This page collects calculated gap between filled and empty levels and substitution energy for 17 point defects in crystals that contain gallium. The calculations used HSE06 in the unnamed code.

| crystal | crystal structure | defect | gap between filled and empty levels (eV) | substitution energy (eV) |
|---|---|---|---|---|
| InGaZnO4 | R3m | Cr-doped, cell of 28 atoms | 3.1 | -1.43 |
| Ga2S3 | P6_1 | Al-doped, cell of 30 atoms | 3.0 | -1.01 |
| Ga2Te5 | I4/m | Al-doped, cell of 56 atoms | 1.7 | -0.36 |
| GaAgTe2 | I-42d | In-doped, cell of 32 atoms | 1.2 | -0.01 |
| GaInCuAgSe4 | I-4 | Zn-doped, cell of 32 atoms | 0.0 | 0.46 |
| Ga4SnSb2Te | I-42m | As-doped, cell of 32 atoms | 0.0 | 0.58 |
| Mg2GaCuSe4 | I-42m | Cl-doped, cell of 40 atoms | 0.7 | 0.61 |
| GaInTe2 | I4/mcm | Cd-doped, cell of 32 atoms | 0.0 | 0.71 |
| Ga4CdSb4Se | R3m | Sn-doped, cell of 30 atoms | 0.0 | 1.11 |
| ZnGaNO | Pca2_1 | P-doped, cell of 32 atoms | 2.3 | 1.55 |
| Ga2TeSe2 | I4_1md | P-doped, cell of 30 atoms | 0.0 | 2.03 |
| Ga2O3 | C2/m | Rh-doped, cell of 30 atoms | 3.2 | 2.54 |
| YGaO3 | P6_3cm | Se-doped, cell of 30 atoms | 3.5 | 4.23 |
| Ca2Ga2O5 | Ima2 | Se-doped, cell of 36 atoms | 3.3 | 4.74 |
| Ga4InCu3O8 | Pmm2 | Pb-doped, cell of 32 atoms | 0.0 | 4.91 |
| GaN | wurtzite | Sb-doped, cell of 36 atoms | 2.0 | 5.02 |
| NbGaO4 | C2/m | Se-doped, cell of 36 atoms | 3.2 | 5.08 |

In these crystals, substitution energy and gap between filled and empty levels do not appear to be related in any clear way. Among the entries, 4 contain selenium. Their gap between filled and empty levels averages 0.2 eV, while the other crystals average 2.0 eV.

Defect energies are given for atoms exchanged with the pure elements. The defects themselves are neutral.